A comparison of Young's modulus, density, longitudinal speed of sound and mean nearest-neighbour distance across crystals that contain cadmium

Calculations with PET-OMAD-S+D3(BJ), performed in UPET, provide the Young's modulus, density, longitudinal speed of sound and mean nearest-neighbour distance of the 9 crystals that contain cadmium gathered in the following table.

```json
[
  {"crystal": "Mg3ZnCd4Te8 (I-4m2)", "Young's modulus (GPa)": 34, "density (g/cm³)": 5.249, "longitudinal speed of sound (km/s)": 3.358, "mean nearest-neighbour distance (Å)": 2.71},
  {"crystal": "Mg2ZnCdTe4 (P3m1)", "Young's modulus (GPa)": 35, "density (g/cm³)": 4.942, "longitudinal speed of sound (km/s)": 3.478, "mean nearest-neighbour distance (Å)": 2.70},
  {"crystal": "MgCdHgS3 (P3m1)", "Young's modulus (GPa)": 40, "density (g/cm³)": 5.115, "longitudinal speed of sound (km/s)": 4.007, "mean nearest-neighbour distance (Å)": 2.46},
  {"crystal": "Zn3Cd2HgTe3Se3 (P31m)", "Young's modulus (GPa)": 40, "density (g/cm³)": 6.332, "longitudinal speed of sound (km/s)": 3.355, "mean nearest-neighbour distance (Å)": 2.55},
  {"crystal": "ZnCd3Se4 (P2_1)", "Young's modulus (GPa)": 44, "density (g/cm³)": 5.799, "longitudinal speed of sound (km/s)": 3.708, "mean nearest-neighbour distance (Å)": 2.51},
  {"crystal": "InCd2CuSe4 (I-42m)", "Young's modulus (GPa)": 46, "density (g/cm³)": 5.925, "longitudinal speed of sound (km/s)": 3.751, "mean nearest-neighbour distance (Å)": 2.46},
  {"crystal": "Mg3ZnCd4S8 (Pm)", "Young's modulus (GPa)": 46, "density (g/cm³)": 3.893, "longitudinal speed of sound (km/s)": 4.707, "mean nearest-neighbour distance (Å)": 2.41},
  {"crystal": "ZnCdTe2 (P3m1)", "Young's modulus (GPa)": 48, "density (g/cm³)": 6.015, "longitudinal speed of sound (km/s)": 3.473, "mean nearest-neighbour distance (Å)": 2.65},
  {"crystal": "ZnCd2S3 (Imm2)", "Young's modulus (GPa)": 56, "density (g/cm³)": 4.840, "longitudinal speed of sound (km/s)": 4.481, "mean nearest-neighbour distance (Å)": 2.37}
]
```

On the whole, the Young's modulus is lower where the mean nearest-neighbour distance is larger, although the trend is not strict. Among the departures from this tendency is ZnCdTe2. Its mean nearest-neighbour distance of 2.65 Å exceeds the 2.46 Å of MgCdHgS3, whereas its Young's modulus (48 GPa) is higher than the 40 GPa found for MgCdHgS3. The 4 crystals that contain magnesium have a mean Young's modulus of 39 GPa, compared with 47 GPa for the rest.